I calculated the density and mean nearest-neighbour distance of 10 crystals of three elements with RPBE+D3, using VASP 6.6.1, and collected the results in the following table. The mean atomic mass was not calculated in the runs. It was worked out from the chemical formula.

```
crystal   structure  density (g/cm³)  mean atomic mass (u)  mean nearest-neighbour distance (Å)
LaGaTe3        P3m1              5.4                   118                                2.852
In4Sb3As      P-43m              5.4                   112                                2.768
GaInSb2        P3m1              5.4                   107                                2.732
Al2CdTe4        I-4              4.9                    97                                2.675
InAlSb2         R3m              4.9                    96                                2.725
GaAlSb2         R3m              4.8                    85                                2.681
Ga4SbAs3       P3m1              5.2                    78                                2.506
AlB3As4       P-43m              4.6                    45                                2.172
Si2GeC          R3m              3.8                    35                                2.046
AlGaO3           R3              4.9                    29                                1.890
```

When the crystals were compared, those with a higher density mostly also had a higher mean atomic mass. The trend was broken by Ga4SbAs3 and Al2CdTe4: although the density of Ga4SbAs3 (5.2 g/cm³) was higher than that of Al2CdTe4 (4.9 g/cm³), its mean atomic mass (78 u) was lower than that of Al2CdTe4 (97 u). The volume per atom explained why Al2CdTe4 was less dense than Ga4SbAs3 despite its heavier atoms: it was 32.84 Å³ for Al2CdTe4 against 24.97 Å³ for Ga4SbAs3. Another exception was AlGaO3 compared with GaAlSb2. With 4.9 g/cm³, AlGaO3 had the higher density (against 4.8 g/cm³ for GaAlSb2), yet we obtained a lower mean atomic mass for AlGaO3, 29 u against 85 u. Even with heavier atoms, GaAlSb2 ended up less dense than AlGaO3. The reason was the volume per atom, which was 29.68 Å³ for GaAlSb2 and only 9.76 Å³ for AlGaO3. The 3 crystals that contain indium had a mean density of 5.2 g/cm³, while the mean for the remaining crystals was 4.8 g/cm³.